### Young's modulus, bulk modulus, lattice parameter c and volume per atom across a set of crystals of the NiAs type

For 10 crystals of the NiAs type, we calculated the Young's modulus, bulk modulus, lattice parameter c and volume per atom with MACE-MPA-0 in MACE 0.3.16, and the results are listed in the table.

| crystal | Young's modulus (GPa) | bulk modulus (GPa) | c (Å) | volume per atom (Å³) |
|---|---|---|---|---|
| TaC | 421.99 | 352.7 | 5.7391 | 11.624 |
| NiS | 79.83 | 134.7 | 5.2991 | 13.468 |
| FePd | 166.83 | 164.6 | 8.7203 | 14.074 |
| ZnS | 46.83 | 92.6 | 5.9576 | 16.636 |
| TaAs | 286.25 | 225.6 | 6.8898 | 17.250 |
| NbSe | 217.52 | 164.9 | 7.1496 | 17.567 |
| AuSn | 42.04 | 73.3 | 5.6442 | 23.848 |
| PbS | 56.22 | 47.7 | 7.3041 | 27.569 |
| LaAs | 89.17 | 63.7 | 7.5156 | 30.032 |
| SmGd | 59.79 | 39.6 | 11.6094 | 33.147 |

In most cases, going to a crystal with a higher bulk modulus also brings a higher Young's modulus. A counterexample is AuSn, which has a higher bulk modulus than SmGd (73.3 GPa against 39.6 GPa) and still a Young's modulus that is lower (42.04 GPa against 59.79 GPa). ZnS and LaAs form another exception. ZnS has the higher bulk modulus (92.6 GPa against 63.7 GPa), yet its Young's modulus is lower, with 46.83 GPa compared with 89.17 GPa for LaAs. Of all the crystals listed, TaC has the highest Young's modulus (421.99 GPa) and AuSn the lowest (42.04 GPa). It helps to group the crystals. Those that contain sulfur, 3 in all, have a mean Young's modulus of 60.96 GPa, while the others come to 183.37 GPa.